### Calculated density of states near the Fermi level and Fermi velocity of crystals that contain hafnium

For 9 crystals that contain hafnium we calculated the density of states near the Fermi level and Fermi velocity with SCAN in VASP. The values are set out in the following table. Structural relaxation was carried out separately, with PBEsol, prior to these calculations.

```
crystal           DOS within 0.2 eV of the Fermi level (states/eV per atom)  mean Fermi velocity (×10⁵ m/s)
YHfN2 (P4/mmm)                                                        0.196                           9.697
ZrHfCN (R3m)                                                          0.226                           9.010
LaHfN2 (P4/mmm)                                                       0.238                           8.213
HfSi (rock salt)                                                      0.241                           4.703
HfN (rock salt)                                                       0.294                          11.237
HfNbN2 (P-6m2)                                                        0.327                           4.784
HfVN2 (P-6m2)                                                         0.415                           3.432
HfTaCN (P3m1)                                                         0.611                           3.355
CeHfN2 (P4/mmm)                                                       0.659                           4.266
```

Of the crystals listed, CeHfN2 has the highest density of states near the Fermi level (0.659 states/eV per atom) and YHfN2 the lowest (0.196 states/eV per atom). On the whole, crystals with a higher Fermi velocity have a lower density of states near the Fermi level. This does not hold for every pair. HfN has the higher Fermi velocity (11.237 ×10⁵ m/s against 9.010 ×10⁵ m/s for ZrHfCN), yet its density of states near the Fermi level is higher: 0.294 states/eV per atom against 0.226 states/eV per atom.